## Exercise: bulk modulus, volume per atom, density and formation energy of crystals of 5 elements

Below are 10 crystals of 5 elements. Their bulk modulus, volume per atom, density and formation energy were computed at the PBEsol level with the unnamed code.

| crystal | structure | bulk modulus (GPa) | volume per atom (Å³) | density (g/cm³) | formation energy (eV/atom) |
|---|---|---|---|---|---|
| Li4TaV2BiO12 | R3 | 105.55 | 10.124 | 5.84 | -2.1444 |
| Co2Cu2AgAuSn2 | Pmmm | 154.92 | 14.525 | 11.25 | 0.0771 |
| Y4Cu4SeS3O4 | I4mm | 98.92 | 14.950 | 5.89 | -2.0815 |
| LaAg2BiSe2O2 | P4mm | 78.62 | 18.846 | 8.30 | -1.3384 |
| Sr2Ca4GeSnO2 | Cmmm | 56.68 | 22.668 | 4.09 | -1.5967 |
| Al3GaSbAs2P | Cm | 68.89 | 23.583 | 3.99 | -0.3301 |
| AlGaIn2As2P2 | Fmm2 | 68.88 | 23.964 | 4.66 | -0.2957 |
| AlGa2InSb3As | Cm | 52.26 | 28.511 | 5.25 | -0.1333 |
| Cs2InAgBr3Cl3 | Cmcm | 24.85 | 30.519 | 4.54 | -1.3518 |
| Cs4Ca4SbAs2P | I4mm | 20.58 | 36.795 | 3.74 | -0.8547 |

There is a general trend between the bulk modulus and the density. It is not strict, but a higher bulk modulus mostly means a higher density. An exception to the trend: Al3GaSbAs2P has a higher bulk modulus than AlGa2InSb3As (68.89 GPa against 52.26 GPa), but a lower density (3.99 g/cm³ against 5.25 g/cm³). We now average the density over two groups. For the 3 crystals that contain silver, the mean is 8.03 g/cm³. For all others it is 4.78 g/cm³.

We should keep one limit in mind. The calculations say nothing about whether each crystal can be made. Some are purely theoretical.